Formation energy, net spin moment per atom and volume per atom computed for crystals that contain zirconium

This table contains calculated values of the formation energy, net spin moment per atom and volume per atom for 7 crystals that contain zirconium. The calculations were made with PBE+U in VASP. Values of the mean atomic mass derive from the formula rather than from the calculations.

```
crystal      structure  formation energy (eV/atom)  net moment per atom (μB)  mean atomic mass (u)  volume per atom (Å³)
Gd3Zr2AlSn3   P6_3/mcm                       -0.54                     2.605                 115.3                 25.12
EuZrS3            Pnma                       -2.09                     1.400                  67.9                 23.55
BaEu2Zr2Te7       Cccm                       -1.38                     1.163                 126.4                 36.73
GdZr2F11          Ibam                       -4.21                     0.500                  39.2                 15.28
Zr2CoO5           Cmcm                       -3.22                     0.375                  40.2                 13.81
Zr2NiAgF11        C2/m                       -3.38                     0.133                  37.2                 15.13
ZrMn2O4         P4_322                       -2.80                     0.000                  37.9                 13.17
```

A tendency is seen for the volume per atom to be larger in crystals whose net spin moment per atom is larger. This does not hold for Gd3Zr2AlSn3 and BaEu2Zr2Te7. The net spin moment per atom of Gd3Zr2AlSn3 is larger, 2.605 μB against 1.163 μB, while its volume per atom is smaller, 25.12 Å³ against 36.73 Å³. A net spin moment per atom of 2.605 μB is calculated for Gd3Zr2AlSn3, the largest value in the table. The smallest, 0.000 μB, belongs to ZrMn2O4.